For 17 crystals of space group I-4 we calculated the band gaps with mBJ, using VASP 6.6.1, and collected the results in the table below. The crystal structures were relaxed beforehand with a different method, r2SCAN. Unlike the other columns, the mean atomic mass does not come from the calculations but from the formula of each crystal.

| crystal | mean atomic mass (u) | band gap (eV) |
|---|---|---|
| NaLaZrHfO6 | 52.8 | 4.2 |
| BeAu2SnS4 | 81.2 | 0.6 |
| SrCaNbGaO6 | 38.6 | 4.4 |
| MgAg2GeSe4 | 78.6 | 1.5 |
| Zr2NbAlO8 | 35.9 | 3.8 |
| Ga2CdSe4 | 81.1 | 2.6 |
| NaLaW2O8 | 54.8 | 4.8 |
| ZrHfNbAlO8 | 43.1 | 3.8 |
| ZnCu2GeS4 | 49.2 | 1.3 |
| TlCu2BSe4 | 82.3 | 0.5 |
| CdCuAgSiS4 | 55.0 | 1.7 |
| BaZrHfSnO6 | 62.2 | 3.5 |
| Al2CdSe4 | 68.9 | 3.1 |
| Cd2GePbAs4 | 100.5 | 0.0 |
| ZnAl2Se4 | 62.2 | 3.4 |
| LiCdAgSiS4 | 47.9 | 2.8 |
| HfTiGe2O8 | 41.6 | 3.7 |

The mean atomic mass and the band gap mostly move in opposite directions: a higher mean atomic mass usually comes with a smaller band gap. NaLaW2O8 and HfTiGe2O8 are an example where the tendency fails: the mean atomic mass of NaLaW2O8 is higher (54.8 u against 41.6 u), and still its band gap, 4.8 eV, is larger than the 3.7 eV found for HfTiGe2O8. If you separate the 7 crystals that contain oxygen from the others, their mean band gap is 4.0 eV, against 1.8 eV for the remainder. Compare Ga2CdSe4 and TlCu2BSe4. Their mean atomic masses, 81.1 u and 82.3 u, are close, while their band gaps are not: 2.6 eV for Ga2CdSe4, 0.5 eV for TlCu2BSe4. The largest band gap here is that of NaLaW2O8, 4.8 eV, and the smallest is that of Cd2GePbAs4, 0.0 eV.